Crystals of space group I4_1/amd and their minimum direct gap, density and mean nearest-neighbour distance

Calculations with PBE in VASP 6.6.1 gave the minimum direct gap, density and mean nearest-neighbour distance of 11 crystals of space group I4_1/amd. The table shows the results. The column for mean atomic mass does not come from the calculations. It is taken from the formula.

| crystal | minimum direct gap (eV) | mean atomic mass (u) | density (g/cm³) | mean nearest-neighbour distance (Å) |
|---|---|---|---|---|
| MgZnCl4 | 1.61 | 38.58 | 3.0 | 2.7375 |
| CaCrO4 | 2.26 | 26.01 | 3.0 | 1.7846 |
| LiAlO2 | 6.03 | 16.48 | 3.4 | 1.9132 |
| YPO4 | 5.91 | 30.65 | 4.2 | 1.6840 |
| MgZnF4 | 4.33 | 27.61 | 4.3 | 2.1721 |
| NaBiS2 | 1.02 | 74.02 | 5.1 | 2.8323 |
| GaAlN2 | 2.02 | 31.18 | 5.7 | 2.0487 |
| YInN2 | 1.22 | 57.94 | 6.9 | 2.3289 |
| HfSe2 | 0.59 | 112.14 | 6.9 | 2.6517 |
| ZnHgF4 | 1.57 | 56.99 | 7.3 | 2.2793 |
| TaBiO4 | 3.43 | 75.65 | 7.8 | 1.9540 |

The mean atomic mass tends to follow the density. When the density is higher, the mean atomic mass is mostly higher. An exception is MgZnF4. Its density of 4.3 g/cm³ is higher than the 3.0 g/cm³ of MgZnCl4. Its mean atomic mass of 27.61 u is lower than the 38.58 u of MgZnCl4.

MgZnCl4 has heavier atoms, yet it is less dense than MgZnF4. Its atoms take up more room, at 21.137 Å³ against 10.648 Å³. That accounts for the difference. ZnHgF4 and NaBiS2 are another exception. ZnHgF4 has the higher density, with 7.3 g/cm³ against 5.1 g/cm³. Yet its mean atomic mass is lower than that of NaBiS2, with 56.99 u against 74.02 u. More room per atom explains why NaBiS2 is less dense than ZnHgF4. The volume per atom is 23.956 Å³ for NaBiS2 and 12.955 Å³ for ZnHgF4. This outweighs the heavier atoms of NaBiS2.